For 8 crystals of space group Imm2, the minimum direct gaps were computed at the r2SCAN level with VASP. The values are given in the table. All calculations used structures previously relaxed with PBE. Values of the mean atomic mass were taken from the formula of each crystal rather than from the calculations.

| crystal | minimum direct gap (eV) | mean atomic mass (u) |
|---|---|---|
| CaHfAl2O6 | 4.638 | 36.85 |
| SrHfAl2O6 | 4.521 | 41.61 |
| BaHfAl2O6 | 4.392 | 46.58 |
| SrZrAl2O6 | 4.009 | 32.88 |
| Ga4InP5 | 1.655 | 54.86 |
| Zn3TeSeS | 1.488 | 72.46 |
| Zn3Te2Se | 1.454 | 88.39 |
| AlIn2Sb2As | 0.187 | 95.84 |

Across the table, the mean atomic mass mostly decreased where the minimum direct gap increased. The tendency did not hold for SrHfAl2O6 compared with SrZrAl2O6: with a larger minimum direct gap (4.521 eV against 4.009 eV), SrHfAl2O6 had a higher mean atomic mass, 41.61 u against 32.88 u. In the series CaHfAl2O6 4.638 eV, SrHfAl2O6 4.521 eV, BaHfAl2O6 4.392 eV, where only one element changed down its group, the minimum direct gap dropped with each step. The mean minimum direct gap was 4.390 eV among the 4 crystals that contain oxygen and 1.196 eV among the others. Of the crystals listed, CaHfAl2O6 had the largest minimum direct gap (4.638 eV) and AlIn2Sb2As the smallest (0.187 eV).